# Calculated effective electron mass, effective hole mass and band gap for crystals that contain sulfur

Below are 7 crystals that contain sulfur. We calculated their effective electron mass, effective hole mass and band gap with WC, using FLEUR. Before these calculations, the structures were relaxed with a different method, PBE+D3(BJ). The mean atomic mass is taken from the formula. It is not a result of the calculations.

| crystal | structure | electron mass (mₑ) | hole mass (mₑ) | band gap (eV) | mean atomic mass (u) |
|---|---|---|---|---|---|
| GaInS2 | P6_3mc | 0.15 | 0.28 | 0.86 | 62.17 |
| ZrHf3S8 | P-3m1 | 0.54 | 0.62 | 0.68 | 73.60 |
| Mo2SeS3 | P3m1 | 0.56 | 0.78 | 0.64 | 61.18 |
| GaInSeS | R3m | 0.12 | 0.25 | 0.46 | 73.89 |
| ZrSn3S8 | P-3m1 | 0.58 | 0.42 | 0.43 | 58.65 |
| In4Se3S | P3m1 | 0.08 | 0.14 | 0.40 | 91.03 |
| Sn3Se5S | R3 | 0.26 | 0.58 | 0.37 | 87.01 |

Crystals with a larger effective hole mass tend to have a larger effective electron mass as well. Take ZrHf3S8 and ZrSn3S8. The effective hole mass of ZrHf3S8 is larger (0.62 mₑ vs. 0.42 mₑ), but its effective electron mass is smaller (0.54 mₑ vs. 0.58 mₑ). This goes against the trend.

Expect the WC band gaps to be somewhat smaller than measured values.